**Table of phonon-limited resistivity at 300 K, electron mean free path at 300 K, Poisson's ratio and electron–phonon coupling constant for crystals of three elements**

Calculations with r2SCAN in the unnamed code gave the phonon-limited resistivity at 300 K, electron mean free path at 300 K, Poisson's ratio and electron–phonon coupling constant of 6 crystals of three elements, which are collected in the table below.

```
crystal  structure  resistivity from phonons at 300 K (μΩ cm)  electron mean free path at 300 K (nm)  Poisson's ratio  electron–phonon coupling λ
TiNbB         P3m1                                         37                                    3.9           0.2862                       0.378
W2Si3Ge       Amm2                                         13                                   43.7           0.1601                       0.088
TaNbN2       P-3m1                                         22                                    8.8           0.2336                       0.382
HfTi2C3      P-3m1                                         13                                   20.8           0.2022                       0.214
Ta2CuW      P4/mmm                                         33                                    3.7           0.3670                       0.723
ZrHfN2      P4/mmm                                         15                                    4.6           0.2527                       0.894
```

Of the crystals in the table, Ta2CuW had the highest Poisson's ratio, at 0.3670, and W2Si3Ge the lowest, at 0.1601. The order of the crystals by Poisson's ratio was the exact reverse of their order by electron mean free path at 300 K, without exception.